Using VASP with PBE, I obtained mean nearest-neighbour distance and work function for 7 films with (110) faces. These are listed in the table.

```
crystal,crystal structure,film,mean nearest-neighbour distance (Å),work function (eV)
Gd2YCu3(110),–,"7 Å, Gd at the surface",2.933,3.095
CuW(110),P4/mmm,3.7 Å,2.536,4.340
NiPt(110),P4/mmm,5.8 Å,2.599,5.267
CuSe2(110),Pa-3,6.6 Å,2.385,5.080
Ta(110),bcc,20.9 Å,2.836,4.738
ZrN(110),rock salt,6.5 Å,2.180,2.986
W(110),bcc,11.3 Å,2.706,4.780
```

No clear connection between the work function and the mean nearest-neighbour distance shows up in these results. The largest mean nearest-neighbour distance in the table belongs to Gd2YCu3(110) (2.933 Å), the smallest to ZrN(110) (2.180 Å).